For 7 crystals of space group Pm that contain nitrogen, we calculated the band gaps with PBE, using CP2K, and collect the results in the following table. The geometries entering these calculations come from a prior relaxation with PBEsol. The mean atomic mass is given for reference. It depends only on the formula and was not computed.

| crystal | band gap (eV) | mean atomic mass (u) |
|---|---|---|
| Al2GaB5N8 | 4.088 | 18 |
| BaSnC2S2N2Cl2 | 2.527 | 44 |
| Si2Ge3SnN8 | 2.410 | 36 |
| ScAlN2 | 0.728 | 25 |
| GeSn2N4 | 0.650 | 52 |
| ZrHf2CN2 | 0.000 | 81 |
| Zr2Hf4C5N | 0.000 | 81 |

In most cases, a higher mean atomic mass goes together with a smaller band gap. BaSnC2S2N2Cl2 is an exception to this trend: its mean atomic mass is higher than that of ScAlN2 (44 u against 25 u), yet its band gap is larger (2.527 eV against 0.728 eV).